The table below gives the electron affinity, band gap and ionisation energy of 8 films with (001) faces that contain oxygen. I calculated all values with WC in GPAW 26.7.0. The crystal structures were relaxed beforehand with a different method, PBE.

| crystal | crystal structure | film | electron affinity (eV) | band gap (eV) | ionisation energy (eV) |
|---|---|---|---|---|---|
| SiO2(001) | P4_12_12 | 5.3 Å | 4.1 | 3.7 | 7.74 |
| NbAlO4(001) | C2/m | 18.7 Å | 4.0 | 3.0 | 7.00 |
| TeO2(001) | P2_12_12_1 | 17.6 Å | 4.0 | 2.9 | 6.97 |
| TaAlO4(001) | C2/m | 18.6 Å | 3.1 | 3.8 | 6.91 |
| HfTiO4(001) | P2_1/c | 10.4 Å | 4.1 | 2.5 | 6.62 |
| LiAlO2(001) | P4_12_12 | 6.3 Å | 2.5 | 3.8 | 6.34 |
| TiO2(001) | – | 7 Å, O at the surface | 4.9 | 1.4 | 6.30 |
| MgTi2O5(001) | Cmcm | 15.2 Å | 4.2 | 2.0 | 6.17 |

- Of the crystals in the table, TiO2(001) has the largest electron affinity (4.9 eV) and LiAlO2(001) the smallest (2.5 eV).
- As a tendency, the band gap and the electron affinity run in opposite directions: the crystals whose band gap is larger mostly have an electron affinity that is smaller.
- The tendency does not hold for SiO2(001) and TeO2(001). The band gap is 3.7 eV for SiO2(001) and 2.9 eV for TeO2(001), so it is larger for SiO2(001), whereas the electron affinity of SiO2(001) (4.1 eV) is larger than that of TeO2(001) (4.0 eV).
- Crystals that contain aluminium, of which there are 3, average 3.2 eV in electron affinity, while the others average 4.3 eV.